## Crystals of space group Immm: bulk modulus, formation energy, Young's modulus and longitudinal speed of sound

For 8 crystals of space group Immm the bulk modulus, formation energy, Young's modulus and longitudinal speed of sound were computed with SevenNet-l3i5, using SevenNet 0.13.0, and the results are listed below.

```
crystal        bulk modulus (GPa)  formation energy (eV/atom)  Young's modulus (GPa)  longitudinal speed of sound (km/s)
TaNbB4                        297                     -0.6818                    386                               7.266
LaCr2B6                       222                     -0.5803                    335                               8.224
TiSiSn2O8                     198                     -2.1386                    256                               7.697
Hf2SiSnO8                     204                     -2.7458                    253                               6.627
Mg4ZnO5                       148                     -2.4236                    225                               8.062
Ca2Hf4ZnSnO12                 169                     -2.9564                    211                               6.073
Mg3ZnF8                        90                     -3.2676                    117                               6.599
Sn3PbSeS3                      53                     -0.4425                     59                               3.760
```

Of all the entries, TaNbB4 comes out with the highest bulk modulus (297 GPa) and Sn3PbSeS3 with the lowest (53 GPa). On the whole, the Young's modulus rises along with the bulk modulus: where the bulk modulus is higher, the Young's modulus is usually higher too. The trend does not hold everywhere. Hf2SiSnO8 has a higher bulk modulus than TiSiSn2O8 (204 GPa vs. 198 GPa), and still its Young's modulus (253 GPa) is lower than that of TiSiSn2O8 (256 GPa).